SevenNet 0.13.0 was used with SevenNet-l3i5 to calculate the surface energy and mean nearest-neighbour distance of the 11 films that contain bismuth tabulated below.

| crystal | crystal structure | film | surface energy (J/m²) | mean nearest-neighbour distance (Å) |
|---|---|---|---|---|
| Ba2TaBiO6(010) | C2/m | 12.1 Å | 0.548 | 2.1534 |
| GaBiTeO6(11-20) | P312 | 5.2 Å | 0.889 | 1.9190 |
| Ga5BiSb4(11-20) | R3m | 4.4 Å | 0.345 | 2.6602 |
| BaCd2BiSb(11-20) | P3m1 | 7.4 Å | 0.298 | 3.0480 |
| La2BiO2(100) | I4/mmm | 4.1 Å | 0.587 | 2.4928 |
| DyPtBi(110) | half-Heusler | 4.7 Å | 0.824 | 2.8033 |
| TiCoBi(110) | half-Heusler | 10.5 Å | 1.296 | 2.5296 |
| InBi(100) | P4/nmm | 9.9 Å | 0.274 | 3.1624 |
| Bi4PClO4(010) | C2/m | 5.8 Å | 0.445 | 2.3323 |
| PdBi2(001) | C2/m | 11.2 Å | 0.268 | 2.8159 |
| Al2GaBi3(010) | Imm2 | 6.7 Å | 0.307 | 2.7451 |

There is a broad tendency for a larger mean nearest-neighbour distance to go with a lower surface energy. One counter-example is DyPtBi(110), whose mean nearest-neighbour distance of 2.8033 Å is larger than the 2.3323 Å of Bi4PClO4(010). Even so, its surface energy is higher, at 0.824 J/m² compared with 0.445 J/m². The values of surface energy span from 0.268 J/m² (PdBi2(001)) up to 1.296 J/m² (TiCoBi(110)).